## Results for crystals of space group Pmmn: density and volume per atom

Entries: 11 crystals of space group Pmmn. Columns: density and volume per atom, as calculated with PBE in the unnamed code. The atomic mass column is taken from the formula and was not calculated.

```
crystal	density (g/cm³)	mean atomic mass (u)	volume per atom (Å³)
ZnBe3Se	4.037	34.3	14.10
Ni2PtSi3	8.558	66.1	12.83
NaC2	1.764	15.7	14.76
ZnO	5.018	40.7	13.47
SrScS2	3.467	49.2	23.55
Ti2NiSi3	4.772	39.8	13.84
NiSi	6.142	43.4	11.73
Al3H	2.516	20.5	13.52
Cd3C	7.539	87.3	19.23
NaOs	7.946	106.6	22.28
BAs	4.644	42.9	15.33
```

The density spans 1.764 g/cm³ (NaC2) to 8.558 g/cm³ (Ni2PtSi3). In most cases a higher mean atomic mass comes with a higher density. Not every pair follows this. For SrScS2 the mean atomic mass is 49.2 u, for ZnO it is 40.7 u, yet the density of SrScS2, at 3.467 g/cm³, is lower than the 5.018 g/cm³ of ZnO. The lower density of SrScS2 comes entirely from the room its atoms take up (23.55 Å³ each, against 13.47 Å³ for ZnO). Its atoms are heavier, which works the other way but not by enough.